## Table of density of states near the Fermi level and surface energy for films with (11-20) faces

This table lists density of states near the Fermi level and surface energy for 14 films with (11-20) faces. All values were calculated with r2SCAN in GPAW.

```
crystal          crystal structure    film  DOS within 0.2 eV of the Fermi level (states/eV per atom)  surface energy (J/m²)
InAuSb2(11-20)                P3m1   8.6 Å                                                       0.09                    0.2
GaInTe2(11-20)                R-3m   8.5 Å                                                       0.35                    0.2
In2TeSe(11-20)                R-3m   8.5 Å                                                       0.17                    0.3
CdSn2As2(11-20)               R-3m   4.0 Å                                                       0.42                    0.5
CuAuSnBi(11-20)               P3m1   4.4 Å                                                       0.33                    0.5
TaSi2C3(11-20)                P3m1   7.0 Å                                                       0.33                    1.2
TaGe2(11-20)                P6_222   6.6 Å                                                       0.45                    1.6
Al3NiPt(11-20)                P3m1   4.1 Å                                                       0.61                    1.7
MoSiC2(11-20)                  R3m   9.3 Å                                                       0.43                    1.9
MoB2(11-20)                 P6/mmm  10.6 Å                                                       0.48                    2.2
HfBe2(11-20)                P6/mmm   9.4 Å                                                       0.89                    2.7
TaMoC2(11-20)                P-6m2   8.9 Å                                                       0.49                    3.0
TiNbC2(11-20)                 R-3m   6.2 Å                                                       0.56                    3.5
Ta2C(11-20)              CdI2 type   6.2 Å                                                       0.87                    3.8
```

The density of states near the Fermi level ranges from 0.09 states/eV per atom for InAuSb2(11-20) to 0.89 states/eV per atom for HfBe2(11-20). Crystals with a higher density of states near the Fermi level mostly have a higher surface energy as well. Compare Al3NiPt(11-20) with MoB2(11-20). The density of states near the Fermi level of Al3NiPt(11-20), 0.61 states/eV per atom, is higher than the 0.48 states/eV per atom of MoB2(11-20). The surface energy of Al3NiPt(11-20), 1.7 J/m², is lower than the 2.2 J/m² of MoB2(11-20). This goes against the tendency.